Results for point defects in crystals that contain tin: outward shift of the neighbours and maximum shift of a host atom

Calculations with PBEsol, performed in SIESTA 5.4.2, provide the outward shift of the neighbours and maximum shift of a host atom of the 15 point defects in crystals that contain tin tabulated below.

```
crystal     crystal structure                                                                 defect  mean outward shift of neighbours (Å)  max. shift of a host atom (Å)
ZrSn2S6                     –                                    Sn vacancy, sheet, cell of 26 atoms                                 -0.42                            2.2
SnS2                        –                                     S vacancy, sheet, cell of 35 atoms                                  0.09                            0.6
Hf2SnS6                     –             S vacancy (next to 1 Hf and 2 Sn), sheet, cell of 26 atoms                                  0.08                            0.5
SnSiO4                   Cmmm  Si vacancy, +0.8% biaxial strain in the (001) plane, cell of 23 atoms                                  0.20                            0.4
SiSn3O8                   R-3                             O vacancy (next to 3 Sn), cell of 23 atoms                                 -0.08                            0.3
Ba3ZrSnO7                I4mm                    O vacancy (next to 1 Sn and 1 Zr), cell of 23 atoms                                 -0.06                            0.2
Au5Sn                     R32            Sn-on-Au antisite (next to 9 Au and 3 Sn), cell of 24 atoms                                  0.04                            0.1
SnC                    P6_3mc                              C vacancy (site 1 of 2), cell of 31 atoms                                 -0.07                            0.1
KSnP                   P6_3mc                                            P vacancy, cell of 23 atoms                                  0.10                            0.1
CdSn2Te3                P-3m1                                    Sn-on-Cd antisite, cell of 24 atoms                                  0.09                            0.1
SnSeS                       –                             Se-on-Sn antisite, sheet, cell of 36 atoms                                  0.00                            0.1
Hf2SiSnO8               I-4m2                      Sn-on-Hf antisite (8-fold site), cell of 24 atoms                                  0.03                            0.1
Sn6Te2SeS3               C2/m                       Se-on-S antisite (site 2 of 2), cell of 24 atoms                                  0.06                            0.1
SnO2                 P4_2/mnm                                           Sn vacancy, cell of 23 atoms                                  0.05                            0.1
Ca3SnO                  Pm-3m                                           Sn vacancy, cell of 34 atoms                                  0.04                            0.0
```

The crystals the Si vacancy in SnSiO4 and the Sn vacancy in ZrSn2S6 mark the two ends of the range in outward shift of the neighbours, with 0.20 Å and -0.42 Å, respectively. Knowledge of the maximum shift of a host atom of a crystal in this table gives little indication of its outward shift of the neighbours.